I calculated the density of states near the Fermi level, lattice parameter c and formation energy of 17 crystals of the NiAs type with r2SCAN, using VASP, and collected the results in the table below.

\begin{tabular}{lrrr}
\hline
crystal & DOS within 0.2 eV of the Fermi level (states/eV per atom) & c (Å) & formation energy (eV/atom) \\
\hline
ScAs & 0.13 & 6.60 & -1.5292 \\
HfTe & 0.32 & 7.87 & -0.6547 \\
InSe & 0.35 & 7.26 & -0.5075 \\
PdSn & 0.46 & 5.58 & -0.4871 \\
MgAu & 0.28 & 5.42 & -0.4818 \\
PdSb & 0.44 & 5.65 & -0.4363 \\
CoS & 0.56 & 5.23 & -0.3295 \\
PdBi & 0.43 & 5.76 & -0.2975 \\
PtAs & 0.48 & 5.47 & -0.2743 \\
IrAs & 0.52 & 5.46 & -0.1655 \\
InP & 0.30 & 6.54 & -0.0259 \\
AlAg & 0.27 & 8.89 & -0.0202 \\
AuHg & 0.23 & 5.45 & -0.0117 \\
CuSn & 0.30 & 5.01 & 0.0110 \\
AlSb & 0.31 & 6.31 & 0.0225 \\
AgSn & 0.36 & 5.57 & 0.0936 \\
SbS & 0.44 & 7.99 & 0.1272 \\
\hline
\end{tabular}

In this table CoS reaches the highest density of states near the Fermi level, 0.56 states/eV per atom, while ScAs has the lowest density of states near the Fermi level, 0.13 states/eV per atom. In this table I see no clear relation between the lattice parameter c and the density of states near the Fermi level. With lattice parameter c values of 5.42 Å and 5.46 Å, MgAu and IrAs are almost alike in this respect. Their density of states near the Fermi level values, 0.28 states/eV per atom and 0.52 states/eV per atom, are not.